A table of films with (001) faces with their density of states near the Fermi level, work function and surface energy

The table below listed the density of states near the Fermi level, work function and surface energy of 9 films with (001) faces, all calculated with PBEsol in VASP 6.6.1.

<table>
<tr><th>crystal</th><th>crystal structure</th><th>film</th><th>DOS within 0.2 eV of the Fermi level (states/eV per atom)</th><th>work function (eV)</th><th>surface energy (J/m²)</th></tr>
<tr><td>YSe(001)</td><td>rock salt</td><td>5.7 Å</td><td>0.403</td><td>3.05</td><td>0.5</td></tr>
<tr><td>NiSn(001)</td><td>Pnma</td><td>8.7 Å</td><td>0.596</td><td>4.20</td><td>1.2</td></tr>
<tr><td>FeNi(001)</td><td>C2/m</td><td>12.8 Å</td><td>0.914</td><td>4.25</td><td>2.8</td></tr>
<tr><td>AlAu(001)</td><td>Pnma</td><td>12.5 Å</td><td>0.327</td><td>4.37</td><td>1.4</td></tr>
<tr><td>NiRuGe2(001)</td><td>P2_1</td><td>14.2 Å</td><td>0.536</td><td>4.56</td><td>2.2</td></tr>
<tr><td>Co(001)</td><td>fcc</td><td>15.7 Å</td><td>1.171</td><td>4.76</td><td>2.9</td></tr>
<tr><td>CoRu3(001)</td><td>C2/m</td><td>13.7 Å</td><td>1.266</td><td>4.95</td><td>3.3</td></tr>
<tr><td>PtS2(001)</td><td>Pnnm</td><td>5.5 Å</td><td>0.598</td><td>5.08</td><td>0.5</td></tr>
<tr><td>CoP(001)</td><td>Pnma</td><td>13.7 Å</td><td>0.437</td><td>5.08</td><td>1.8</td></tr>
</table>

Of all entries, CoRu3(001) had the highest density of states near the Fermi level (1.266 states/eV per atom) and AlAu(001) the lowest density of states near the Fermi level (0.327 states/eV per atom). On the whole, the density of states near the Fermi level was higher where the surface energy was higher. For CoP(001) compared with PtS2(001), the tendency was reversed. The surface energy was 1.8 J/m² against 0.5 J/m², while the density of states near the Fermi level was 0.437 states/eV per atom against 0.598 states/eV per atom, so CoP(001) had the higher surface energy and still the lower density of states near the Fermi level.